The bulk modulus, elastic constant C44 and Poisson's ratio of 9 crystals of space group P-3m1 are listed below. They were computed with UPET 0.3.1, using PET-OMAD-S.

```
crystal,bulk modulus (GPa),C44 (GPa),Poisson's ratio
TaMo3N4,339.27,225,0.2540
Cd3TeSe2,61.92,32,0.3254
Bi2SO2,102.20,57,0.3235
Ti2TaC2N,266.64,199,0.2355
ZnPtGe2,85.45,19,0.4282
ZnSn2Se3,57.54,27,0.3394
Nb2BiPS4,88.14,12,0.3471
GeSn2S3,62.81,52,0.3005
Ta2Nb2BC,196.92,61,0.3198
```

Of all crystals in the table, TaMo3N4 has the highest bulk modulus, at 339.27 GPa. The lowest bulk modulus belongs to ZnSn2Se3, at 57.54 GPa. Crystals with a higher elastic constant C44 mostly have a higher bulk modulus as well. There are exceptions. Cd3TeSe2 and Nb2BiPS4 go against this tendency. The elastic constant C44 of Cd3TeSe2 is higher, 32 GPa against 12 GPa. Yet its bulk modulus is lower, 61.92 GPa against 88.14 GPa. The mean bulk modulus is 267.61 GPa for the 3 crystals that contain tantalum. It is 76.34 GPa for the remaining crystals.

Some of these crystals exist only on paper. Calculations like these do not show whether they can be made.